Density and volume per atom for a set of crystals that contain nitrogen

Table contents: density and volume per atom of 11 crystals that contain nitrogen, from PET-OMat-S calculations performed with UPET 0.3.1. The mean atomic masses listed are formula-based values, not calculation results.

```
crystal            density (g/cm³)  mean atomic mass (u)  volume per atom (Å³)
Mg3ZnN (Pm-3m)               3.216                  30.5                15.727
Al5GaAs2N4 (P31m)            3.953                  34.2                14.368
YGa3N4 (Pm)                  5.524                  44.3                13.306
YScInN3 (Cmmm)               6.094                  48.5                13.201
Y2Sc3InN6 (C2/m)             5.512                  42.6                12.843
Sc3In2N5 (R-3m)              5.954                  43.5                12.120
ScAlN2 (P-6m2)               3.473                  25.0                11.948
GaInBN3 (P3m1)               5.896                  39.6                11.143
TiWCN (P3m1)                10.380                  64.4                10.307
NbCrN2 (P4/mmm)              7.080                  43.2                10.140
VMoN2 (Imm2)                 7.721                  43.7                 9.404
```

- In most cases the mean atomic mass is higher where the density is higher.
- Compared with YGa3N4, NbCrN2 has a higher density (7.080 g/cm³ against 5.524 g/cm³), while its mean atomic mass is lower (43.2 u against 44.3 u).
- YGa3N4 is the less dense of the two even though its atoms are heavier. The reason is volume: its volume per atom is 13.306 Å³, compared with 10.140 Å³ for NbCrN2, and density equals mean atomic mass divided by volume per atom.
- TiWCN has the highest density in the table (10.380 g/cm³), and Mg3ZnN has the lowest density (3.216 g/cm³).